Overview of density of states near the Fermi level, density and formation energy for crystals that contain selenium

For 11 crystals that contain selenium we calculated the density of states near the Fermi level, density and formation energy with LDA in SIESTA, and the results are in the table below. Volumes from LDA are usually slightly smaller than measured, and the densities are correspondingly slightly high. Whether all of these crystals can be made is not something these calculations show, and a few of them exist only on paper.

```json
[
  {"crystal": "CdSnTeSe (R3m)", "DOS within 0.2 eV of the Fermi level (states/eV per atom)": 0.19, "density (g/cm³)": 6.938, "formation energy (eV/atom)": -0.36},
  {"crystal": "InAgSe2 (I4_1/amd)", "DOS within 0.2 eV of the Fermi level (states/eV per atom)": 0.26, "density (g/cm³)": 7.358, "formation energy (eV/atom)": -0.33},
  {"crystal": "HfTiTe2Se2 (P2/m)", "DOS within 0.2 eV of the Fermi level (states/eV per atom)": 0.29, "density (g/cm³)": 7.273, "formation energy (eV/atom)": -1.03},
  {"crystal": "HfTaSe4 (P2/m)", "DOS within 0.2 eV of the Fermi level (states/eV per atom)": 0.35, "density (g/cm³)": 8.590, "formation energy (eV/atom)": -1.06},
  {"crystal": "MoSnSe2S2 (Cm)", "DOS within 0.2 eV of the Fermi level (states/eV per atom)": 0.35, "density (g/cm³)": 5.818, "formation energy (eV/atom)": -0.44},
  {"crystal": "GaAgSeS (Pm)", "DOS within 0.2 eV of the Fermi level (states/eV per atom)": 0.36, "density (g/cm³)": 6.477, "formation energy (eV/atom)": -0.33},
  {"crystal": "NbSe2F (P4/mmm)", "DOS within 0.2 eV of the Fermi level (states/eV per atom)": 0.38, "density (g/cm³)": 4.583, "formation energy (eV/atom)": -1.25},
  {"crystal": "MoSn2Se6 (R-3)", "DOS within 0.2 eV of the Fermi level (states/eV per atom)": 0.45, "density (g/cm³)": 6.308, "formation energy (eV/atom)": -0.37},
  {"crystal": "YSe (rock salt)", "DOS within 0.2 eV of the Fermi level (states/eV per atom)": 0.47, "density (g/cm³)": 6.149, "formation energy (eV/atom)": -1.95},
  {"crystal": "AgWP2Se6 (C2)", "DOS within 0.2 eV of the Fermi level (states/eV per atom)": 0.53, "density (g/cm³)": 6.037, "formation energy (eV/atom)": -0.01},
  {"crystal": "YSe (zinc blende)", "DOS within 0.2 eV of the Fermi level (states/eV per atom)": 0.57, "density (g/cm³)": 4.529, "formation energy (eV/atom)": -1.40}
]
```

YSe (zinc blende) comes out with the highest density of states near the Fermi level, at 0.57 states/eV per atom, while CdSnTeSe has the lowest density of states near the Fermi level, at 0.19 states/eV per atom. On the whole, the density of states near the Fermi level and the density move in opposite directions: a higher density of states near the Fermi level tends to come with a lower density. The trend breaks for HfTaSe4 and CdSnTeSe. HfTaSe4 has a density of states near the Fermi level of 0.35 states/eV per atom and CdSnTeSe one of 0.19 states/eV per atom, yet the density is 8.590 g/cm³ for HfTaSe4 and 6.938 g/cm³ for CdSnTeSe, so higher for HfTaSe4.